Record of gap between filled and empty levels and defect formation energy for point defects in crystals that contain tellurium

Calculated values of gap between filled and empty levels and defect formation energy for 7 point defects in crystals that contain tellurium are given below. All runs used r2SCAN+D3(BJ) in VASP.

| crystal | crystal structure | defect | gap between filled and empty levels (eV) | defect formation energy (eV) |
|---|---|---|---|---|
| Ga8Te2Se3S3 | P1 | Te vacancy (site 2 of 2), cell of 31 atoms | 0.458 | 1.873 |
| Sb2Te2Se | Cm | O interstitial, cell of 31 atoms | 0.373 | -0.846 |
| GaIn3Te2Se2 | P3m1 | Ga vacancy, cell of 31 atoms | 0.000 | 2.296 |
| W2MoTeS5 | Cm | S interstitial, cell of 28 atoms | 1.158 | 2.528 |
| Ga3InTe2S2 | P3m1 | H interstitial, cell of 33 atoms | 0.000 | 1.231 |
| GaGeTe | R-3m | Cu interstitial, cell of 25 atoms | 0.000 | 1.707 |
| Ga7InTe3Se5 | P3m1 | Te-on-Se antisite (site 1 of 5), cell of 48 atoms | 0.664 | 0.439 |

No clear relation between the gap between filled and empty levels and the defect formation energy was seen in this table. The defects were neutral. Their energies were taken with atoms exchanged with the pure elements.